Calculated mean nearest-neighbour distance, density and band gap of crystals of space group I4/mmm that contain selenium

The mean nearest-neighbour distance, density and band gap of 13 crystals of space group I4/mmm that contain selenium were computed at the PBE level with CP2K. The table below gives the results.

```
crystal     mean nearest-neighbour distance (Å)  density (g/cm³)  band gap (eV)
Pb5Te4Se                                   3.20             7.85          0.574
SnPb4Se5                                   3.07             7.53          0.158
Pb3Se2S                                    3.04             7.74          0.424
BaAg2Se2                                   2.94             6.55          0.513
CdPb2SeS2                                  2.83             7.08          0.000
RbAgSe                                     2.81             3.53          1.448
MgPb2SeS2                                  2.74             6.31          0.957
Na2HgSe2                                   2.70             4.35          0.999
Mg3ZnSe2S2                                 2.67             3.85          0.174
NaAgSe                                     2.64             3.51          1.451
KNi2Se2                                    2.60             5.03          0.000
Nb2Se5                                     2.46             3.41          0.000
Y2SeO2                                     2.45             5.35          2.112
```

The band gap and the density showed no evident connection across these crystals. The mean band gap was 1.137 eV for the 3 crystals that contain silver and 0.540 eV for all other entries.